Crystals of space group Pmmm that contain silver: lattice parameter b, volume per atom and density

The following data cover 9 crystals of space group Pmmm that contain silver. Their lattice parameter b, volume per atom and density were calculated with PET-OMAD-S, using UPET. Unlike the other values, the mean atomic mass is fixed by the formula and was not calculated.

\begin{tabular}{lrrrr}
\hline
crystal & mean atomic mass (u) & b (Å) & volume per atom (Å³) & density (g/cm³) \\
\hline
InAg3Se2 & 99.40 & 5.361 & 25.1 & 6.585 \\
CoCuAgSn & 87.26 & 3.890 & 14.4 & 10.041 \\
Al5Ag & 40.46 & 4.002 & 16.2 & 4.139 \\
LiYAgP2 & 53.13 & 3.911 & 16.7 & 5.292 \\
Ag3AuPd3Sb & 120.20 & 4.141 & 16.3 & 12.249 \\
Cu3Ag3AsN & 75.40 & 4.696 & 21.7 & 5.772 \\
AgPt & 151.48 & 3.971 & 15.7 & 16.037 \\
In3Ag12Au & 114.74 & 5.826 & 17.4 & 10.922 \\
AgIrRu2 & 125.56 & 3.833 & 14.3 & 14.585 \\
\hline
\end{tabular}

Of the crystals listed, In3Ag12Au has the largest lattice parameter b (5.826 Å) and AgIrRu2 the smallest lattice parameter b (3.833 Å). There is a general tendency for a larger volume per atom to be accompanied by a larger lattice parameter b. Compare LiYAgP2 with Al5Ag: the volume per atom is 16.7 Å³ for LiYAgP2 and 16.2 Å³ for Al5Ag, so larger for LiYAgP2, whereas the lattice parameter b of LiYAgP2, 3.911 Å, is smaller than that of Al5Ag, 4.002 Å.